Calculations with PBEsol in VASP gave the transverse speed of sound, longitudinal speed of sound and density shown below for 13 crystals that contain sulfur.

```
crystal            transverse speed of sound (km/s)  longitudinal speed of sound (km/s)  density (g/cm³)
Hg3Te2S (P3m1)                                  1.3                               2.844            7.816
Cd3HgTe3S (Pm)                                  1.5                               3.159            6.212
Cd4Te2SeS (Pm)                                  1.6                               3.418            5.603
BeCd3Se2S2 (Cmm2)                               2.1                               4.275            5.076
AlIn3S4 (Pm)                                    2.1                               3.613            4.633
ZnCd2S3 (Imm2)                                  2.2                               4.519            4.692
MgS2 (C2/m)                                     2.3                               5.678            2.419
InCdPS (R3m)                                    2.3                               4.497            4.795
AlGaTeS2 (Pmm2)                                 2.3                               3.778            3.833
Ba3SeS2 (P-3m1)                                 2.3                               4.069            4.682
Mg6TeS5 (P3m1)                                  2.5                               5.465            2.491
YAgSO (Pmm2)                                    2.6                               4.723            5.688
Na3ScIn2S6 (C2/m)                               2.9                               5.073            3.626
```

Crystals with a higher longitudinal speed of sound mostly have a lower density. Compare YAgSO and AlIn3S4. The longitudinal speed of sound is 4.723 km/s for YAgSO and 3.613 km/s for AlIn3S4, and the density is 5.688 g/cm³ for YAgSO and 4.633 g/cm³ for AlIn3S4. The crystal with the higher longitudinal speed of sound thus has the higher density, against the tendency. The density is highest for Hg3Te2S, at 7.816 g/cm³, and lowest for MgS2, at 2.419 g/cm³.